Calculated quantities: band gaps. Set: 14 crystals that contain chlorine. Method: rSCAN. Program: Quantum ESPRESSO 7.5. Structures used in these calculations had been relaxed with PBEsol. The mean atomic mass follows from the chemical formula and is therefore not an output of the calculations.

| crystal | structure | band gap (eV) | mean atomic mass (u) |
|---|---|---|---|
| Li2ClF | P4/mmm | 7.3 | 17.1 |
| LiCl | rock salt | 7.3 | 21.2 |
| NaLi3Cl4 | Pm-3m | 6.7 | 23.2 |
| Na3LiCl4 | Pm-3m | 6.1 | 27.2 |
| NaCl | rock salt | 5.9 | 29.2 |
| Ti2NClF2 | Pmmm | 0.0 | 30.5 |
| Li2ICl | P3m1 | 4.5 | 44.1 |
| K3Br2Cl | P3m1 | 4.9 | 52.1 |
| Y2PCl3 | P4/mmm | 0.0 | 52.5 |
| Y2PBrCl2 | Pmmm | 0.0 | 59.9 |
| K2PdBr3Cl | Amm2 | 1.4 | 65.7 |
| AgCl | rock salt | 1.4 | 71.7 |
| Hg2P3Cl | C2/c | 1.3 | 88.3 |
| Cs3BrCl2 | P-6m2 | 5.0 | 91.6 |

Mean band gap: 6.4 eV for the 5 crystals that contain lithium, 2.2 eV for the remaining crystals. A larger band gap is mostly accompanied by a lower mean atomic mass. The tendency does not hold for Cs3BrCl2 compared with Ti2NClF2. Although the band gap of Cs3BrCl2 is larger (5.0 eV against 0.0 eV), its mean atomic mass, 91.6 u, is higher than the 30.5 u of Ti2NClF2.